Listed are 7 point defects in crystals that contain nickel together with their density of states near the Fermi level and maximum atomic spin moment. The values were calculated in the unnamed plane-wave code with r2SCAN+rVV10. Relaxation of the crystal structures had been carried out beforehand with PBEsol.

| crystal | crystal structure | defect | DOS within 0.4 eV of the Fermi level (states/eV per atom) | max. spin moment of an atom (μB) |
|---|---|---|---|---|
| Ni2Pt | Immm | Pt vacancy, cell of 26 atoms | 0.96 | 0.942 |
| Co3Ni4Cu3 | P3m1 | 8.33% Pd | 0.78 | 2.027 |
| Fe2Ni3Pt3 | Pmm2 | Pt-on-Fe antisite (site 2 of 2), cell of 32 atoms | 0.64 | 3.350 |
| ZnFe2Ni3 | Pmmm | Fe-on-Ni antisite (next to 4 Fe, 4 Ni and 4 Zn), cell of 36 atoms | 0.62 | 2.909 |
| FeNi2Ge | P4/mmm | 25% Bi | 0.62 | 2.716 |
| Fe4Ni7Pt5 | Cmm2 | 10% Ir | 0.58 | 3.350 |
| HfCoNiSi2 | I-4m2 | As-doped, cell of 25 atoms | 0.40 | 0.874 |

For this set of crystals, knowing the maximum atomic spin moment gives little indication of the density of states near the Fermi level. Of the crystals listed, 4 contain iron. Their maximum atomic spin moment averages 3.081 μB, while the remaining crystals average 1.281 μB.